Minimum direct gaps for a set of crystals that contain tellurium

For 11 crystals that contain tellurium, the table shows the minimum direct gaps. These were obtained from HSE06+D3(BJ) calculations in VASP. Before these calculations, the structures were relaxed with LDA. The mean atomic mass follows directly from the formula. No calculation is needed for it.

| crystal | structure | minimum direct gap (eV) | mean atomic mass (u) |
|---|---|---|---|
| Cd4Te3Se | P-43m | 1.6 | 113.9 |
| Zn4Te3Se | P-43m | 2.2 | 90.4 |
| Cd2TeS | P3m1 | 1.0 | 96.1 |
| Cd2TeSe | P3m1 | 1.2 | 107.8 |
| Zn2TeS | P3m1 | 1.3 | 72.6 |
| Pb4Te3Se | P-43m | 1.1 | 161.3 |
| Cd2Hg2Te2SeS | Pmm2 | 0.7 | 124.0 |
| Mg2TeS | P3m1 | 2.5 | 52.1 |
| Ca2TeS | P-6m2 | 3.6 | 60.0 |
| Mg4Te3Se | P-43m | 3.0 | 69.9 |
| Mg2Hg2Te2SeS | Pmm2 | 1.3 | 102.0 |

Of all crystals in the table, Ca2TeS has the largest minimum direct gap, at 3.6 eV. The smallest minimum direct gap belongs to Cd2Hg2Te2SeS, at 0.7 eV. Most crystals with a higher mean atomic mass have a smaller minimum direct gap. The rule is not strict. The tendency fails for Cd4Te3Se and Cd2TeS. Of the two, Cd4Te3Se has the higher mean atomic mass, with 113.9 u against 96.1 u. But the minimum direct gap of Cd4Te3Se is larger: 1.6 eV against 1.0 eV. Among the crystals, 4 contain cadmium. Their mean minimum direct gap is 1.1 eV, against 2.1 eV for the rest.